### Formation energy and mean nearest-neighbour distance for a set of crystals that contain iodine

The table lists 18 crystals that contain iodine together with their formation energy and mean nearest-neighbour distance, calculated with PET-OMat-S in UPET 0.3.1.

\begin{tabular}{lrr}
\hline
crystal & formation energy (eV/atom) & mean nearest-neighbour distance (Å) \\
\hline
MgHf2IN3 (P4/mmm) & -1.317 & 2.2928 \\
CaMg2CdI2N2 (Cmm2) & -0.645 & 2.3300 \\
Ca2MgCdI2N2 (Cmm2) & -0.716 & 2.3792 \\
KPtS6I (P-31c) & 0.084 & 2.4909 \\
Hf2Si2PI (P4mm) & -0.592 & 2.6956 \\
Cs2SnICl5 (I4mm) & -1.600 & 2.8348 \\
Na5I2Cl3 (C2/m) & -1.692 & 2.9048 \\
Y3Si2I (P-3m1) & -0.850 & 2.9214 \\
CuAg3I4 (R-3m) & -0.210 & 2.9967 \\
Rb2Cd2I3Cl3 (P-4m2) & -1.274 & 3.0070 \\
Cs2PdI6 (I4/mmm) & -0.934 & 3.0117 \\
Cs2AlAuI6 (P4/mmm) & -0.947 & 3.0703 \\
Cs2SnI4Br2 (I4/mmm) & -1.171 & 3.1111 \\
CsGeI2Br (Fmmm) & -1.002 & 3.1437 \\
K2SnI6 (Fm-3m) & -0.957 & 3.1805 \\
Li2LuInI6 (Fm-3m) & -0.931 & 3.2895 \\
RbPbI2Br (P4/mmm) & -1.172 & 3.3435 \\
K2SnPbI6 (P4/mmm) & -0.993 & 3.3997 \\
\hline
\end{tabular}

No systematic dependence of the formation energy on the mean nearest-neighbour distance can be discerned among the crystals listed. With respect to the mean nearest-neighbour distance, the extremes are K2SnPbI6 at 3.3997 Å and MgHf2IN3 at 2.2928 Å.